This entry collects the basal-plane Drude plasma energy, basal-plane product of resistivity and mean free path, Debye temperature and basal-plane phonon-limited resistivity at 300 K of 10 crystals that contain carbon. All values come from r2SCAN calculations run in the unnamed plane-wave code.

```json
[
  {"crystal": "TaVC2 (P-3m1)", "basal-plane Drude plasma energy (eV)": 3.9, "basal-plane product of resistivity and mean free path (×10⁻¹⁶ Ω m²)": 12.8, "elastic Debye temperature (K)": 646.01, "basal-plane phonon-limited resistivity at 300 K (μΩ cm)": 43},
  {"crystal": "Mo2GeC (P-6m2)", "basal-plane Drude plasma energy (eV)": 3.5, "basal-plane product of resistivity and mean free path (×10⁻¹⁶ Ω m²)": 19.9, "elastic Debye temperature (K)": 581.43, "basal-plane phonon-limited resistivity at 300 K (μΩ cm)": 32},
  {"crystal": "VWC2 (P-3m1)", "basal-plane Drude plasma energy (eV)": 5.0, "basal-plane product of resistivity and mean free path (×10⁻¹⁶ Ω m²)": 8.1, "elastic Debye temperature (K)": 684.75, "basal-plane phonon-limited resistivity at 300 K (μΩ cm)": 32},
  {"crystal": "Mo2SiC (P-6m2)", "basal-plane Drude plasma energy (eV)": 3.5, "basal-plane product of resistivity and mean free path (×10⁻¹⁶ Ω m²)": 19.4, "elastic Debye temperature (K)": 638.21, "basal-plane phonon-limited resistivity at 300 K (μΩ cm)": 30},
  {"crystal": "Hf2C (CdI2 type)", "basal-plane Drude plasma energy (eV)": 4.5, "basal-plane product of resistivity and mean free path (×10⁻¹⁶ Ω m²)": 11.2, "elastic Debye temperature (K)": 301.86, "basal-plane phonon-limited resistivity at 300 K (μΩ cm)": 21},
  {"crystal": "Mo2AlC (P-6m2)", "basal-plane Drude plasma energy (eV)": 5.1, "basal-plane product of resistivity and mean free path (×10⁻¹⁶ Ω m²)": 8.7, "elastic Debye temperature (K)": 577.67, "basal-plane phonon-limited resistivity at 300 K (μΩ cm)": 21},
  {"crystal": "HfTa2C3 (P-3m1)", "basal-plane Drude plasma energy (eV)": 6.3, "basal-plane product of resistivity and mean free path (×10⁻¹⁶ Ω m²)": 10.4, "elastic Debye temperature (K)": 590.59, "basal-plane phonon-limited resistivity at 300 K (μΩ cm)": 21},
  {"crystal": "TaW2C3 (P-6m2)", "basal-plane Drude plasma energy (eV)": 4.8, "basal-plane product of resistivity and mean free path (×10⁻¹⁶ Ω m²)": 10.6, "elastic Debye temperature (K)": 595.58, "basal-plane phonon-limited resistivity at 300 K (μΩ cm)": 20},
  {"crystal": "ZrAlC2 (R-3m)", "basal-plane Drude plasma energy (eV)": 5.8, "basal-plane product of resistivity and mean free path (×10⁻¹⁶ Ω m²)": 7.6, "elastic Debye temperature (K)": 587.72, "basal-plane phonon-limited resistivity at 300 K (μΩ cm)": 20},
  {"crystal": "TiTaC2 (P4/mmm)", "basal-plane Drude plasma energy (eV)": 6.4, "basal-plane product of resistivity and mean free path (×10⁻¹⁶ Ω m²)": 9.5, "elastic Debye temperature (K)": 723.48, "basal-plane phonon-limited resistivity at 300 K (μΩ cm)": 16}
]
```

Whatever the basal-plane Drude plasma energy, the Debye temperature varies without any evident dependence on it in this set. No crystal here exceeds TiTaC2 in Debye temperature, and none falls below Hf2C, whose value of 301.86 K compares with 723.48 K for TiTaC2.